Point defects in crystals that contain silicon, calculated distance to the site's neighbours, change in volume per atom and maximum gap near the Fermi level

The table below holds distance to the site's neighbours, change in volume per atom and maximum gap near the Fermi level for 10 point defects in crystals that contain silicon. All values were calculated with HSE06 using the unnamed plane-wave code.

```
crystal    crystal structure                      defect  mean distance to neighbours (Å)  change in volume (%)  max. gap near the Fermi level (eV)
Si                      Cmcm  Bi-doped, cell of 60 atoms                            2.653                  1.10                                 0.7
BaCuSi2P3             P2_1/m  Pb-doped, cell of 28 atoms                            2.612                  3.76                                 1.1
BaSi2                   Pnma                     3.12% F                            2.582                 -0.48                                 0.8
ZnSiP2                 I-42d                      25% Sn                            2.474                  4.67                                 2.0
MgSiN2                Pna2_1                    6.25% Sb                            2.384                  1.90                                 1.5
Ca2SiO4               I4/mmm                    2.78% Se                            2.214                  4.72                                 5.2
Y2Si2O7                 C2/m                    16.7% Sc                            2.129                 -2.28                                 6.7
SiC                      R3m                    3.57% Sb                            2.044                  1.55                                 2.5
Si3N4                 P6_3/m                    16.7% Nb                            1.965                  8.04                                 1.4
Si2N2O                Cmc2_1                    12.5% Ru                            1.899                  3.40                                 2.8
```

Y2Si2O7 with 16.7% Sc has the largest maximum gap near the Fermi level in the table, 6.7 eV. Bi-doped Si has the smallest, 0.7 eV. In most rows a larger maximum gap near the Fermi level goes with a smaller distance to the site's neighbours. Ca2SiO4 with 2.78% Se vs Si3N4 with 16.7% Nb: the maximum gap near the Fermi level of Ca2SiO4 with 2.78% Se is larger (5.2 eV vs 1.4 eV), its distance to the site's neighbours larger (2.214 Å vs 1.965 Å). Contrary to the trend. The 3 crystals that contain oxygen average 4.9 eV in maximum gap near the Fermi level. The others average 1.4 eV.